Calculated values of density, formation energy and volume per atom are given below for 9 crystals of space group P2/m. All calculations used r2SCAN and were run in the unnamed code.

```
crystal	density (g/cm³)	formation energy (eV/atom)	volume per atom (Å³)
TaNb3O8	6.90	-2.769	11.784
Ni2Cu3Au3	13.79	0.044	13.531
ReW6Mo	18.27	0.022	15.735
Ta3Ag	15.19	0.260	17.782
TaNb3S8	4.99	-1.087	19.861
TaNb3Se8	6.72	-0.785	22.470
TaNbS5	4.08	-0.769	25.234
Li2YSbTe2Se2	5.02	-1.127	26.358
TaNbSe5	5.49	-0.498	28.916
```

The data suggest that the volume per atom is generally smaller for crystals with a higher density. Compare ReW6Mo with TaNb3O8: density 18.27 g/cm³ against 6.90 g/cm³, volume per atom 15.735 Å³ against 11.784 Å³. Here the higher density comes with a larger volume per atom, contrary to the tendency. Although ReW6Mo has more volume per atom than TaNb3O8, it is denser. The reason is its higher mean atomic mass, 173 u compared with 49 u. Averaged over the 3 crystals that contain selenium, the volume per atom is 25.915 Å³. For the others the mean is 17.321 Å³. Of the crystals listed, TaNbSe5 has the largest volume per atom (28.916 Å³) and TaNb3O8 the smallest (11.784 Å³). The series TaNb3O8 11.784 Å³, TaNb3S8 19.861 Å³, TaNb3Se8 22.470 Å³ moves one element down its group, and the volume per atom rises throughout.